The table lists the volume per atom, elastic constant C12 and Young's modulus of 12 crystals that contain potassium, calculated with r2SCAN in VASP.

<table>
<tr><th>crystal</th><th>volume per atom (Å³)</th><th>C12 (GPa)</th><th>Young's modulus (GPa)</th></tr>
<tr><td>KI (CsCl type)</td><td>39.5</td><td>3.94</td><td>18.55</td></tr>
<tr><td>KMgBiH6 (P3m1)</td><td>16.1</td><td>5.19</td><td>16.45</td></tr>
<tr><td>KH (rock salt)</td><td>22.7</td><td>5.79</td><td>26.85</td></tr>
<tr><td>K2ReBr6 (Fm-3m)</td><td>31.7</td><td>11.67</td><td>20.21</td></tr>
<tr><td>KTlBr2 (P-3m1)</td><td>36.8</td><td>14.35</td><td>18.16</td></tr>
<tr><td>KTlCl2 (P-3m1)</td><td>32.1</td><td>16.58</td><td>21.02</td></tr>
<tr><td>K5Sr2P3 (I4/mmm)</td><td>33.6</td><td>17.55</td><td>33.46</td></tr>
<tr><td>CsKMgSe2 (P-4m2)</td><td>34.2</td><td>23.91</td><td>23.26</td></tr>
<tr><td>KSnPBr2 (P-6m2)</td><td>32.0</td><td>30.03</td><td>33.09</td></tr>
<tr><td>KYCdN2 (P-4m2)</td><td>22.4</td><td>59.58</td><td>53.30</td></tr>
<tr><td>KLaZr2O6 (P4/mmm)</td><td>14.1</td><td>72.41</td><td>228.19</td></tr>
<tr><td>KLaHf2O6 (P4/mmm)</td><td>13.7</td><td>76.30</td><td>257.20</td></tr>
</table>

Crystals with a higher Young's modulus mostly have a higher elastic constant C12 as well, though not without exception. KH has a higher Young's modulus than KTlBr2 (26.85 GPa against 18.16 GPa), yet its elastic constant C12 is lower: 5.79 GPa against 14.35 GPa. The Young's modulus ranges from 16.45 GPa for KMgBiH6 to 257.20 GPa for KLaHf2O6.